We look at the mean nearest-neighbour distance and maximum atomic spin moment of 6 crystals of four elements. The numbers are calculated, not measured. The method is PBE, and the program is Quantum ESPRESSO 7.5. Note the difference in origin: the mean atomic mass is set by the formula, while the other values are calculated.

| crystal | structure | mean nearest-neighbour distance (Å) | max. spin moment of an atom (μB) | mean atomic mass (u) |
|---|---|---|---|---|
| Li3FeNi3O8 | R-3m | 1.9396 | 1.5 | 25 |
| K4MnPtF12 | R-3m | 2.1350 | 2.4 | 35 |
| Cs2TlNiF6 | Fm-3m | 2.2686 | 0.9 | 64 |
| Rb4CoAuC4 | P-3m1 | 2.1853 | 0.5 | 65 |
| V2CoNi3Sn2 | Pn-3m | 2.6147 | 0.9 | 72 |
| V4Co3Ni5Sn4 | P-43m | 2.5776 | 0.1 | 72 |

A higher mean atomic mass usually means a larger mean nearest-neighbour distance in this table. The link is a tendency, not an exact one. Compare Rb4CoAuC4 with Cs2TlNiF6. The mean atomic mass of Rb4CoAuC4 is higher, 65 u against 64 u. But the mean nearest-neighbour distance of Rb4CoAuC4 is smaller, 2.1853 Å against 2.2686 Å. The mean nearest-neighbour distance is largest for V2CoNi3Sn2 (2.6147 Å). It is smallest for Li3FeNi3O8 (1.9396 Å).